### The minimum direct gap and surface energy of films with (11-20) faces that contain iodine

The entries of the following table give the minimum direct gap and surface energy of 8 films with (11-20) faces that contain iodine, as computed with PBEsol in Quantum ESPRESSO.

```
crystal          crystal structure   film  minimum direct gap (eV)  surface energy (J/m²)
MgZnPI(11-20)                 P3m1  6.4 Å                    1.652                  0.373
BaSrPI(11-20)                  R3m  9.2 Å                    1.313                  0.602
BaSrI2F2(11-20)               R-3m  8.5 Å                    3.338                  0.065
Sr2IN(11-20)                  R-3m  4.0 Å                    1.077                  0.370
ZnCdAsI(11-20)                 R3m  4.4 Å                    2.499                  0.159
Cd2PI(11-20)                  P3m1  4.3 Å                    2.566                  0.212
Ca2IN(11-20)                  R-3m  5.6 Å                    0.739                  0.736
Mg2AsI(11-20)                 P3m1  6.2 Å                    0.906                  0.586
```

Sorting the crystals by surface energy reveals a general tendency for the minimum direct gap to be smaller where the surface energy is higher. A counterexample is provided by MgZnPI(11-20), whose surface energy of 0.373 J/m² is higher than the 0.370 J/m² of Sr2IN(11-20), while its minimum direct gap of 1.652 eV is larger than that of Sr2IN(11-20), which is 1.077 eV. Among all entries, the highest surface energy is found for Ca2IN(11-20) and the lowest surface energy for BaSrI2F2(11-20), with values of 0.736 J/m² and 0.065 J/m² respectively.